Calculated with PBEsol in VASP, the densities of states near the Fermi level of 12 crystals of three elements are collected in the table below. Before these calculations, all structures were relaxed with PBE. The column of mean atomic mass needs no calculation, since it follows from the formula.

| crystal | mean atomic mass (u) | DOS within 0.2 eV of the Fermi level (states/eV per atom) |
|---|---|---|
| MgAl2Cu (Cmcm) | 35 | 0.28 |
| RuGeO4 (Cmmm) | 40 | 0.57 |
| Mn3CoSi4 (R3) | 42 | 0.70 |
| SiGe4C3 (P3m1) | 44 | 0.18 |
| Co2SiGe (C2/m) | 55 | 0.50 |
| HfVSi4 (Amm2) | 57 | 0.61 |
| ZrHfN2 (P4/mmm) | 74 | 0.31 |
| SiSnSe4 (Cmmm) | 77 | 0.31 |
| TaSeO (Cmmm) | 92 | 0.51 |
| Zr2Rh3Mo (R-3m) | 98 | 0.91 |
| In2Ag3Ge2 (C2/m) | 100 | 0.40 |
| Pt2SiGe (Pmn2_1) | 123 | 0.25 |

Between the density of states near the Fermi level and the mean atomic mass, no clear relation can be seen in these results. At 0.91 states/eV per atom, the density of states near the Fermi level of Zr2Rh3Mo is the highest in the set. That of SiGe4C3, 0.18 states/eV per atom, is the lowest.